The table below lists the outward shift of the neighbours, gap between filled and empty levels and maximum shift of a host atom of 14 sulfur vacancies. All values were calculated with PBEsol in VASP 6.6.1.

```
crystal   crystal structure                                                              defect  mean outward shift of neighbours (Å)  gap between filled and empty levels (eV)  max. shift of a host atom (Å)
ZnHgSeS                P3m1                                         S vacancy, cell of 35 atoms                                 -0.05                                     0.132                            1.7
MgCdHgS3               P3m1                 S vacancy (next to 3 Cd and 1 Hg), cell of 23 atoms                                 -0.29                                     1.241                            1.3
Mg5ZnS6                Cmmm                           S vacancy (site 2 of 4), cell of 23 atoms                                 -0.07                                     1.714                            1.1
MgCd2S3                P3m1                 S vacancy (next to 1 Cd and 3 Mg), cell of 23 atoms                                 -0.21                                     1.507                            0.8
CdZnS2                P-4m2                                         S vacancy, cell of 31 atoms                                 -0.15                                     1.710                            0.6
Zn5CdS6                P3m1                           S vacancy (site 1 of 6), cell of 35 atoms                                 -0.25                                     1.647                            0.6
Zn6SeS5                P3m1                           S vacancy (site 2 of 5), cell of 35 atoms                                 -0.26                                     1.531                            0.5
Li3SbS3                 R-3                                         S vacancy, cell of 27 atoms                                  0.07                                     1.065                            0.3
Mg2Zn3S5                R3m                           S vacancy (site 2 of 5), cell of 29 atoms                                 -0.25                                     1.819                            0.3
Cd8SeS7                Cmmm                           S vacancy (site 2 of 3), cell of 31 atoms                                  0.08                                     0.000                            0.1
CrCuS2                  R3m                           S vacancy (4-fold site), cell of 27 atoms                                 -0.04                                     0.175                            0.1
Pb4Se3S              P4/mmm                                         S vacancy, cell of 31 atoms                                 -0.03                                     0.000                            0.1
Pb3SeS2               P-3m1                           S vacancy (site 2 of 2), cell of 35 atoms                                 -0.07                                     0.133                            0.1
HfSiS                P4/nmm  S vacancy, −1% biaxial strain in the (001) plane, cell of 23 atoms                                 -0.02                                     0.000                            0.1
```

If only the 4 crystals that contain magnesium are considered, the mean gap between filled and empty levels is 1.570 eV. The remaining crystals give a mean of 0.639 eV. Across most of the table, the crystals with a larger outward shift of the neighbours are the ones with a smaller gap between filled and empty levels. One exception is the S vacancy in Mg5ZnS6 compared with the S vacancy in MgCdHgS3: its outward shift of the neighbours is larger, -0.07 Å against -0.29 Å, but its gap between filled and empty levels of 1.714 eV is larger than the 1.241 eV of the S vacancy in MgCdHgS3.